Calculations with SevenNet-l3i5, run in SevenNet 0.13.0, supply the shear modulus and bulk modulus of the 14 crystals of space group Cmc2_1 in the table.

```
crystal   shear modulus (GPa)  bulk modulus (GPa)
Si2As2O                  23.4               30.10
Ga2InSb3                 15.9               32.85
Li4SnS3O                 18.0               38.35
BaSrCdP2                 20.7               40.53
Ag2SiSe3                 10.1               42.08
BaSrZnP2                 19.4               44.86
Si5Sn                    26.9               61.81
Li2SiO3                  47.6               72.59
Al3As2P                  34.1               73.61
LaTaN2F2                 32.5               74.87
LuTaO4                   53.4              114.30
B3AsP2                   83.5              147.70
MoP2                     61.7              167.19
InB2N3                   78.0              234.24
```

- Si2As2O has the lowest bulk modulus of the set and InB2N3 the highest, with 30.10 GPa and 234.24 GPa.
- A higher shear modulus usually goes with a higher bulk modulus, although the trend is not strict.
- Compare Si2As2O with Ag2SiSe3: the shear modulus of Si2As2O, 23.4 GPa, exceeds that of Ag2SiSe3, 10.1 GPa, yet the bulk modulus of Si2As2O, 30.10 GPa, is lower than the 42.08 GPa of Ag2SiSe3.

Whether all of these crystals can be made is a question that calculations of this kind do not answer, and some of them exist only on paper.